### Mean nearest-neighbour distance, maximum zone-centre phonon frequency without LO shift and transverse speed of sound across crystals that contain niobium

Logged here are 7 crystals that contain niobium with their mean nearest-neighbour distance, maximum zone-centre phonon frequency without LO shift and transverse speed of sound, computed at the SevenNet-l3i5 level using SevenNet.

| crystal | structure | mean nearest-neighbour distance (Å) | max. phonon at Γ, no LO shift (cm⁻¹) | transverse speed of sound (km/s) |
|---|---|---|---|---|
| Li2NbBiO6 | P4/m | 2.0991 | 730.8 | 3.41 |
| NbSi2C3 | Imm2 | 1.9286 | 723.0 | 3.92 |
| HfNbN2 | P-6m2 | 2.2451 | 716.0 | 3.46 |
| ZrNbO4 | Pmn2_1 | 2.0594 | 666.6 | 3.46 |
| Nb3VO8 | Pmmm | 2.0184 | 580.1 | 3.36 |
| Nb3N2 | R-3m | 2.1972 | 570.2 | 2.88 |
| TaNbW5Mo | R3m | 2.7396 | 188.4 | 2.09 |

There is a general tendency in the table for a higher transverse speed of sound to go with a higher maximum zone-centre phonon frequency without LO shift, although it does not hold for every pair. It does not hold for HfNbN2 against Li2NbBiO6: transverse speed of sound 3.46 km/s against 3.41 km/s, but maximum zone-centre phonon frequency without LO shift 716.0 cm⁻¹ against 730.8 cm⁻¹, so the maximum zone-centre phonon frequency without LO shift of HfNbN2 is lower. The highest transverse speed of sound in the table belongs to NbSi2C3 (3.92 km/s), and the lowest to TaNbW5Mo (2.09 km/s).